### Results for point defects in crystals that contain tungsten: maximum gap near the Fermi level and distance to the site's neighbours

Listed below are 11 point defects in crystals that contain tungsten with their maximum gap near the Fermi level and distance to the site's neighbours, as obtained from GFN1-xTB calculations in tblite 0.8.0.

| crystal | crystal structure | defect | max. gap near the Fermi level (eV) | mean distance to neighbours (Å) |
|---|---|---|---|---|
| WMo3S8 | Pmm2 | N-doped, cell of 24 atoms | 0.254 | 2.00 |
| W2SeS3 | P-3m1 | 16.7% As | 0.444 | 2.53 |
| WMoS4 | P-6m2 | 11.1% Sc, −0.5% biaxial strain in the (0001) plane | 0.505 | 2.42 |
| WMo2S6 | Cm | V-doped, cell of 27 atoms | 0.672 | 2.38 |
| WMoSe4 | P-6m2 | P-doped, −1.6% biaxial strain in the (0001) plane, cell of 24 atoms | 0.677 | 2.51 |
| WMoSe2S2 | P-6m2 | V-doped, cell of 24 atoms | 0.694 | 2.42 |
| WMo2Se6 | Cm | As-doped, cell of 27 atoms | 0.714 | 2.57 |
| WSeS | C2/m | P-doped, cell of 24 atoms | 0.763 | 2.46 |
| WMoSeS3 | P3m1 | Cl-doped, cell of 36 atoms | 1.077 | 2.64 |
| W2MoSe2S4 | – | Sb-doped, sheet, cell of 27 atoms | 1.219 | 2.75 |
| WSe2 | – | Br-doped, sheet, cell of 36 atoms | 1.579 | 2.81 |

Crystals with a larger maximum gap near the Fermi level tend to have a larger distance to the site's neighbours as well. One deviation is found for V-doped WMoSe2S2 and W2SeS3 with 16.7% As. The maximum gap near the Fermi level is 0.694 eV for V-doped WMoSe2S2 and 0.444 eV for W2SeS3 with 16.7% As, while the distance to the site's neighbours is 2.42 Å and 2.53 Å, so the distance to the site's neighbours of V-doped WMoSe2S2 is smaller despite its larger maximum gap near the Fermi level. Of the crystals listed, 8 contain selenium. Their mean maximum gap near the Fermi level is 0.896 eV, against 0.477 eV for the remaining entries. The maximum gap near the Fermi level ranges from 0.254 eV for N-doped WMo3S8 to 1.579 eV for Br-doped WSe2.